Minimum optical phonon frequency, maximum zone-centre phonon frequency without LO shift and minimum direct gap of crystals of space group I4/mmm that contain oxygen

The table below gives calculated values of the minimum optical phonon frequency, maximum zone-centre phonon frequency without LO shift and minimum direct gap for 13 crystals of space group I4/mmm that contain oxygen. All calculations used r2SCAN as implemented in VASP.

| crystal | min. optical phonon at Γ (cm⁻¹) | max. phonon at Γ, no LO shift (cm⁻¹) | minimum direct gap (eV) |
|---|---|---|---|
| Sr2TiO4 | 118.29 | 562.7 | 2.612 |
| SrO2 | 113.40 | 931.2 | 3.494 |
| Cd2SiO4 | 104.16 | 799.4 | 2.554 |
| Ca4Sb2O | 79.51 | 351.6 | 1.540 |
| Sr2HfO4 | 74.88 | 623.1 | 4.431 |
| La2TeO2 | 72.84 | 416.3 | 2.595 |
| Y2TeO2 | 66.39 | 517.3 | 2.768 |
| Sr4As2O | 53.82 | 362.8 | 1.613 |
| Sr2ZrO4 | 33.28 | 596.5 | 3.888 |
| Bi2SeO2 | 20.38 | 434.8 | 1.773 |
| Sr4Sb2O | -28.73 | 302.7 | 1.455 |
| Sr4Bi2O | -42.36 | 283.8 | 1.418 |
| SiPb2O4 | -78.57 | 686.2 | 2.531 |

Across the table, minimum direct gap and maximum zone-centre phonon frequency without LO shift broadly rise together. One departure from this trend involves Y2TeO2 and SiPb2O4: although the minimum direct gap of Y2TeO2 is larger (2.768 eV versus 2.531 eV), its maximum zone-centre phonon frequency without LO shift, 517.3 cm⁻¹, is lower than that of SiPb2O4, 686.2 cm⁻¹. Of all entries, Sr2HfO4 has the largest minimum direct gap (4.431 eV) and Sr4Bi2O the smallest (1.418 eV). In the phonon frequencies listed in the table, negative values denote imaginary frequencies, which indicate that the structure is not stable in this form.